## Calculated Young's modulus and density of crystals of space group P-4m2

Below are 15 crystals of space group P-4m2. Their Young's modulus and density were calculated using PBEsol as implemented in the unnamed code.

```json
[
  {"crystal": "CuInS2", "Young's modulus (GPa)": 71.3, "density (g/cm³)": 4.85},
  {"crystal": "MgCdO2", "Young's modulus (GPa)": 79.3, "density (g/cm³)": 5.05},
  {"crystal": "NiPd2RuGe2", "Young's modulus (GPa)": 119.8, "density (g/cm³)": 10.15},
  {"crystal": "SiGe3", "Young's modulus (GPa)": 129.0, "density (g/cm³)": 4.64},
  {"crystal": "Ga3CuP2Te2", "Young's modulus (GPa)": 91.3, "density (g/cm³)": 5.27},
  {"crystal": "Ga3CuP2S2", "Young's modulus (GPa)": 112.5, "density (g/cm³)": 4.31},
  {"crystal": "Al2WMo5", "Young's modulus (GPa)": 340.6, "density (g/cm³)": 9.97},
  {"crystal": "LiAl3As2Se2", "Young's modulus (GPa)": 64.5, "density (g/cm³)": 3.60},
  {"crystal": "NiCuO2", "Young's modulus (GPa)": 95.5, "density (g/cm³)": 6.34},
  {"crystal": "Ga2SbAs", "Young's modulus (GPa)": 88.5, "density (g/cm³)": 5.46},
  {"crystal": "GaIn3As2N2", "Young's modulus (GPa)": 68.0, "density (g/cm³)": 6.18},
  {"crystal": "WSiC2", "Young's modulus (GPa)": 197.7, "density (g/cm³)": 8.38},
  {"crystal": "NbAl2W5", "Young's modulus (GPa)": 357.5, "density (g/cm³)": 14.33},
  {"crystal": "AlInAs2", "Young's modulus (GPa)": 82.7, "density (g/cm³)": 4.78},
  {"crystal": "RhIrMo6", "Young's modulus (GPa)": 300.2, "density (g/cm³)": 12.04}
]
```

NbAl2W5 has the highest Young's modulus in the table (357.5 GPa), and LiAl3As2Se2 the lowest Young's modulus (64.5 GPa). On the whole, the Young's modulus is higher where the density is higher. The tendency does not hold for GaIn3As2N2 against Ga3CuP2S2: the density is higher for GaIn3As2N2 (6.18 g/cm³ against 4.31 g/cm³), whereas its Young's modulus is lower (68.0 GPa against 112.5 GPa). Of the crystals listed, 3 contain tungsten. Their mean Young's modulus is 298.6 GPa, compared with 108.5 GPa for the rest. Although their densities are close, at 10.15 g/cm³ for NiPd2RuGe2 and 9.97 g/cm³ for Al2WMo5, the Young's moduli differ clearly: 119.8 GPa against 340.6 GPa.